This section collects the work function and density of states near the Fermi level of 10 films with (11-20) faces. Every value was obtained from PBEsol calculations carried out in CP2K.

| crystal | crystal structure | film | work function (eV) | DOS within 0.2 eV of the Fermi level (states/eV per atom) |
|---|---|---|---|---|
| PtTeSe(11-20) | P3m1 | 7.8 Å | 5.0 | 0.714 |
| Nb2Mo5B14(11-20) | – | 11 Å, Nb at the surface | 5.0 | 0.434 |
| NiAs(11-20) | – | 7 Å, Ni at the surface | 4.8 | 0.645 |
| CuAuSn2(11-20) | P-3m1 | 6.3 Å | 4.4 | 0.539 |
| Ta6Cr4C5(11-20) | – | 8 Å, Cr at the surface | 4.0 | 0.680 |
| Ta2GaC(11-20) | P6_3/mmc | 4.6 Å | 3.9 | 0.382 |
| ZrWC2(11-20) | P-6m2 | 9.3 Å | 3.9 | 0.529 |
| ZrNb3C2N2(11-20) | P3m1 | 6.1 Å | 3.8 | 0.521 |
| TiN(11-20) | WC type | 10.1 Å | 3.6 | 0.693 |
| TiMoN(11-20) | P3m1 | 7.5 Å | 3.4 | 0.653 |

The 3 crystals that contain nitrogen have a mean work function of 3.6 eV, while the mean for the remaining crystals is 4.4 eV. Neither a rising nor a falling tendency of the density of states near the Fermi level with the work function can be made out in these data.